Lattice parameter c, volume per atom and elastic constant C44 across crystals of space group I-42d

The numbers in this table are calculated, not measured: lattice parameter c, volume per atom and elastic constant C44 for 6 crystals of space group I-42d, from r2SCAN+D3(BJ) runs in VASP.

```
crystal,c (Å),volume per atom (Å³),C44 (GPa)
MgSiAs2,10.617,22.99,48.38
Si2GeC,9.613,14.78,136.25
CdSnAs2,11.964,27.93,35.29
Si2SnC,9.793,16.76,104.05
MgGeAs2,11.038,24.26,42.87
MgSnAs2,11.858,27.17,35.76
```

Ranking by elastic constant C44 and ranking by lattice parameter c run exactly opposite all the way through. In the series MgSiAs2 48.38 GPa, MgGeAs2 42.87 GPa, MgSnAs2 35.76 GPa, one element moves down its group and the elastic constant C44 decreases at every step.